For 8 crystals of space group R3m that contain nitrogen we have calculated the volume per atom and minimum direct gap with r2SCAN, and the runs were done in VASP 6.6.1. The results are tabulated below.

<table>
<tr><th>crystal</th><th>volume per atom (Å³)</th><th>minimum direct gap (eV)</th></tr>
<tr><td>Al5B2N7</td><td>9.175</td><td>4.4</td></tr>
<tr><td>B5P3N2</td><td>9.398</td><td>1.4</td></tr>
<tr><td>ScBN2</td><td>10.051</td><td>3.0</td></tr>
<tr><td>AgNO3</td><td>12.142</td><td>2.6</td></tr>
<tr><td>Ga3InN4</td><td>12.449</td><td>0.9</td></tr>
<tr><td>ScAlN2</td><td>12.458</td><td>3.6</td></tr>
<tr><td>Ga3In2N5</td><td>13.085</td><td>0.5</td></tr>
<tr><td>Al4AsP2N</td><td>18.340</td><td>0.3</td></tr>
</table>

The largest volume per atom in the table belongs to Al4AsP2N (18.340 Å³), and the smallest to Al5B2N7 (9.175 Å³). Volume per atom and minimum direct gap broadly run against each other here: a larger volume per atom usually comes with a smaller minimum direct gap. It does not hold for ScAlN2 against B5P3N2: volume per atom 12.458 Å³ against 9.398 Å³, but minimum direct gap 3.6 eV against 1.4 eV, so the minimum direct gap of ScAlN2 is larger.